Point defects in crystals that contain carbon and their calculated density of states near the Fermi level, distance to the site's neighbours and change in volume per atom

This table reports calculated density of states near the Fermi level, distance to the site's neighbours and change in volume per atom for 14 point defects in crystals that contain carbon. The calculations used PBEsol in VASP 6.6.1.

```json
[
  {"crystal": "WSiC2", "crystal structure": "R3m", "defect": "14.3% Fe", "DOS within 0.4 eV of the Fermi level (states/eV per atom)": 0.43, "mean distance to neighbours (Å)": 1.969, "change in volume (%)": -1.54},
  {"crystal": "Si3Ge2SnC2", "crystal structure": "Pm", "defect": "12.5% P", "DOS within 0.4 eV of the Fermi level (states/eV per atom)": 0.11, "mean distance to neighbours (Å)": 2.381, "change in volume (%)": 3.44},
  {"crystal": "Ta2VC3", "crystal structure": "I4/mmm", "defect": "10% Sc", "DOS within 0.4 eV of the Fermi level (states/eV per atom)": 0.40, "mean distance to neighbours (Å)": 2.218, "change in volume (%)": 0.36},
  {"crystal": "Nb4Al2CN", "crystal structure": "P-3m1", "defect": "Bi-doped, cell of 32 atoms", "DOS within 0.4 eV of the Fermi level (states/eV per atom)": 0.46, "mean distance to neighbours (Å)": 2.666, "change in volume (%)": 2.82},
  {"crystal": "TaSiC2", "crystal structure": "P3m1", "defect": "25% B", "DOS within 0.4 eV of the Fermi level (states/eV per atom)": 0.37, "mean distance to neighbours (Å)": 1.771, "change in volume (%)": -4.09},
  {"crystal": "TiC", "crystal structure": "rock salt", "defect": "O-doped, cell of 32 atoms", "DOS within 0.4 eV of the Fermi level (states/eV per atom)": 0.19, "mean distance to neighbours (Å)": 2.180, "change in volume (%)": -0.22},
  {"crystal": "TiTaCN", "crystal structure": "R3m", "defect": "S-doped, cell of 28 atoms", "DOS within 0.4 eV of the Fermi level (states/eV per atom)": 0.34, "mean distance to neighbours (Å)": 2.380, "change in volume (%)": 3.64},
  {"crystal": "Zr3C2", "crystal structure": "R-3c", "defect": "16.7% Hf", "DOS within 0.4 eV of the Fermi level (states/eV per atom)": 0.59, "mean distance to neighbours (Å)": 2.288, "change in volume (%)": -0.77},
  {"crystal": "NbC", "crystal structure": "I4/mmm", "defect": "25% S, +1.6% biaxial strain in the (001) plane", "DOS within 0.4 eV of the Fermi level (states/eV per atom)": 0.46, "mean distance to neighbours (Å)": 2.460, "change in volume (%)": 10.49},
  {"crystal": "Hf5Al2C3", "crystal structure": "R-3m", "defect": "20% Nb", "DOS within 0.4 eV of the Fermi level (states/eV per atom)": 0.31, "mean distance to neighbours (Å)": 2.208, "change in volume (%)": -2.69},
  {"crystal": "HfTiCN", "crystal structure": "R3m", "defect": "B-doped, cell of 28 atoms", "DOS within 0.4 eV of the Fermi level (states/eV per atom)": 0.28, "mean distance to neighbours (Å)": 2.236, "change in volume (%)": 0.79},
  {"crystal": "Hf2TiC3", "crystal structure": "P-3m1", "defect": "Mo-doped, cell of 24 atoms", "DOS within 0.4 eV of the Fermi level (states/eV per atom)": 0.24, "mean distance to neighbours (Å)": 2.197, "change in volume (%)": -0.20},
  {"crystal": "TiTa3Al2C2", "crystal structure": "P3m1", "defect": "N-doped, cell of 32 atoms", "DOS within 0.4 eV of the Fermi level (states/eV per atom)": 0.34, "mean distance to neighbours (Å)": 2.160, "change in volume (%)": -0.31},
  {"crystal": "Zr2Hf2WC5", "crystal structure": "R-3m", "defect": "20% N", "DOS within 0.4 eV of the Fermi level (states/eV per atom)": 0.26, "mean distance to neighbours (Å)": 2.301, "change in volume (%)": -1.44}
]
```

- NbC with 25% S has the largest change in volume per atom in the table (10.49 %), and TaSiC2 with 25% B the smallest change in volume per atom (−4.09 %).
- For the majority of entries, a larger distance to the site's neighbours is accompanied by a larger change in volume per atom.
- Comparing Zr2Hf2WC5 with 20% N with Mo-doped Hf2TiC3 gives a counterexample. The distance to the site's neighbours of Zr2Hf2WC5 with 20% N (2.301 Å) exceeds that of Mo-doped Hf2TiC3 (2.197 Å), while the change in volume per atom of Zr2Hf2WC5 with 20% N (−1.44 %) is smaller than that of Mo-doped Hf2TiC3 (−0.20 %).